For this part of the report, 14 crystals of space group P-3m1 were calculated with G0W0@PBE in VASP 6.6.1, and their minimum direct gaps are given in the table. The crystal structures used here had been relaxed beforehand with PBEsol. Unlike the other columns, the mean atomic mass did not come from the calculations, since it follows from the formula alone.

| crystal | minimum direct gap (eV) | mean atomic mass (u) |
|---|---|---|
| SrZn2P2 | 1.626 | 56.1 |
| CaZn2P2 | 1.795 | 46.6 |
| In2AuCl3 | 2.027 | 88.8 |
| Y2AlN3 | 2.140 | 41.1 |
| SrMg2As2 | 2.399 | 57.2 |
| Sc2GaN3 | 3.024 | 33.6 |
| CaMg2N2 | 3.197 | 23.3 |
| AlGa2N3 | 3.754 | 34.7 |
| AlGa2InO6 | 3.876 | 37.7 |
| KTlI2 | 4.402 | 124.3 |
| La2SO2 | 4.981 | 68.4 |
| ZrHf2O6 | 5.190 | 60.5 |
| Y2O3 | 6.081 | 45.2 |
| K2PtF6 | 6.598 | 43.0 |

The largest minimum direct gap in the table was found for K2PtF6, at 6.598 eV, while the smallest minimum direct gap was that of SrZn2P2, at 1.626 eV. No clear relation between mean atomic mass and minimum direct gap could be seen in this table. For the 4 crystals that contain oxygen, the mean minimum direct gap came to 5.032 eV, compared with 3.096 eV for all the others.